The table lists surface energy, work function and mean nearest-neighbour distance for 7 films that contain cadmium. All values were calculated with LDA in CP2K 2026.2.

```
crystal         crystal structure    film  surface energy (J/m²)  work function (eV)  mean nearest-neighbour distance (Å)
Mg3Cd(10-11)             P6_3/mmc  11.0 Å                  0.855                 3.9                                3.019
CdSnTe2(11-20)               R-3m   8.7 Å                  0.384                 4.6                                2.850
CdSnAs2(11-20)               R-3m   8.0 Å                  0.667                 4.8                                2.682
CdO(001)                rock salt   4.7 Å                  0.851                 5.3                                2.324
Cd2SeS(110)                P4/mmm   8.3 Å                  0.454                 5.3                                2.687
CdCN2(10-10)                 R-3m   4.1 Å                  1.079                 5.5                                1.467
MgZn2CdO4(010)               Amm2  11.8 Å                  2.666                 5.8                                1.931
```

The work function is largest for MgZn2CdO4(010) and smallest for Mg3Cd(10-11), at 5.8 eV and 3.9 eV respectively. Crystals with a larger mean nearest-neighbour distance mostly have a smaller work function. Cd2SeS(110) and CdSnAs2(11-20) go against this: Cd2SeS(110) has the larger mean nearest-neighbour distance of the two (2.687 Å against 2.682 Å), yet its work function is larger, 5.3 eV against 4.8 eV.